## Computed density, band gap and volume per atom of crystals that contain oxygen

Here 10 crystals that contain oxygen are listed with density, band gap and volume per atom. These values were calculated in VASP 6.6.1 with PBEsol+U. Unlike the other columns, the mean atomic mass follows directly from the formula.

```
crystal     structure  density (g/cm³)  mean atomic mass (u)  band gap (eV)  volume per atom (Å³)
TaVO5          Pmc2_1             4.72                  44.6           1.77                15.665
Cd2GeO4         I-42d             5.96                  51.6           1.04                14.382
BaSrZnTeO6      F-43m             6.73                  51.4           1.09                12.686
Sr2ScVO6       P4/mmm             4.93                  36.7           0.00                12.360
TaNbO4           Cmmm             8.01                  56.3           0.00                11.668
NbMoO4           Cmmm             6.17                  42.1           0.00                11.343
BaHfAl2O6         R32             7.24                  46.6           3.19                10.690
TiO2           P4_2nm             4.15                  26.6           2.12                10.648
ZrHfGe2O8        P422             7.33                  45.2           3.60                10.246
CuScO2         P4/mmm             5.76                  35.1           0.00                10.131
```

Across this table, knowing the band gap of a crystal says little about its volume per atom.

Calculations of this kind do not show whether all of these crystals can be made. Some of them exist only on paper.